# Computed values of minimum direct gap and electron affinity for films that contain silicon

Listed below are the minimum direct gap and electron affinity of 6 films that contain silicon. None of the values is taken from experiment: each was calculated with RPBE, with SIESTA used for the runs. The calculations were performed on structures previously relaxed with PBE.

```
crystal          crystal structure             film  minimum direct gap (eV)  electron affinity (eV)
HfSiO4(001)                 I4_1/a           10.5 Å                    4.663                    2.65
ZrSiO4(110)               I4_1/amd            4.7 Å                    3.922                    3.75
Sc2TiSiO7(010)                  Cm           13.2 Å                    3.719                    2.26
SnSiO4(100)                P-42_1m            4.5 Å                    2.584                    5.14
Si3Ge2Sn(11-20)               P3m1  6.1 Å, H-capped                    1.605                    3.09
TiSiC2(11-20)               P6_3mc            8.0 Å                    0.956                    2.98
```

The electron affinity and the minimum direct gap appear to vary independently of each other in this set. The largest electron affinity in the table is found for SnSiO4(100), at 5.14 eV, and the smallest electron affinity for Sc2TiSiO7(010), at 2.26 eV.